Each row is one of 11 films with (0001) faces, with its surface energy and mean nearest-neighbour distance as calculated with CHGNet 0.3.0 in the chgnet package.

| crystal | crystal structure | film | surface energy (J/m²) | mean nearest-neighbour distance (Å) |
|---|---|---|---|---|
| Al(0001) | P6_3/mmc | 16.2 Å | 0.4 | 2.8378 |
| Ti2O3(0001) | R-3c | 4.7 Å | 0.8 | 1.8779 |
| Ti(0001) | hcp | 11.5 Å | 0.6 | 2.7819 |
| Y2O3(0001) | P-3m1 | 11.6 Å | 0.6 | 2.2926 |
| Cu(0001) | P6_3/mmc | 4.1 Å | 0.9 | 2.5216 |
| Mn3Ir(0001) | P6_3/mmc | 4.0 Å | 1.4 | 2.3317 |
| In2O3(0001) | R-3c | 12.3 Å | 0.8 | 2.1093 |
| Cs(0001) | hcp | 17.6 Å | 0.0 | 5.5059 |
| Si3N4(0001) | P6_3/m | 4.4 Å | 2.3 | 1.6772 |
| Ir(0001) | hcp | 15.6 Å | 1.7 | 2.6875 |
| SiO2(0001) | P3_221 | 9.2 Å | 2.2 | 1.5973 |

On the whole, surface energy and mean nearest-neighbour distance pull in opposite directions, in the sense that crystals whose surface energy is higher mostly have a smaller mean nearest-neighbour distance. Not every pair fits. With 1.7 J/m², Ir(0001) has a higher surface energy than Ti2O3(0001) (0.8 J/m²), and still its mean nearest-neighbour distance of 2.6875 Å is larger than that of Ti2O3(0001), 1.8779 Å.